## Crystals of three elements with their computed band gaps

Listed are 11 crystals of three elements together with their band gaps. The numbers come from calculations with Hartree–Fock, run in the unnamed code. Keep in mind that the mean atomic mass is simply worked out from the formula and is not an output of the calculations.

| crystal | mean atomic mass (u) | band gap (eV) |
|---|---|---|
| KMgF3 (cubic perovskite) | 24.08 | 19.79 |
| SrMgF4 (Cmc2_1) | 31.32 | 18.87 |
| CaZnF4 (I4_1/a) | 30.24 | 17.96 |
| ZnAl2O4 (spinel) | 26.19 | 15.19 |
| MgO2H2 (P-3m1) | 11.66 | 14.28 |
| BaZrO3 (cubic perovskite) | 55.31 | 13.24 |
| LaAlO3 (cubic perovskite) | 42.78 | 13.02 |
| BaSnO3 (cubic perovskite) | 60.81 | 11.53 |
| Cs2HfI6 (Fm-3m) | 133.97 | 9.26 |
| CsPbBr3 (cubic perovskite) | 115.96 | 7.02 |
| CsPbI3 (cubic perovskite) | 144.16 | 6.34 |

Of all entries, KMgF3 has the largest band gap (19.79 eV) and CsPbI3 has the smallest band gap (6.34 eV). There is a general tendency for a higher mean atomic mass to go with a smaller band gap. Do not expect it to hold for every pair.

The trend does not hold for SrMgF4 compared with MgO2H2. Although SrMgF4 has the higher mean atomic mass, 31.32 u against 11.66 u, its band gap of 18.87 eV is larger than the 14.28 eV of MgO2H2. Averaged over the 3 crystals that contain caesium, the band gap is 7.54 eV, compared with 15.48 eV for the rest.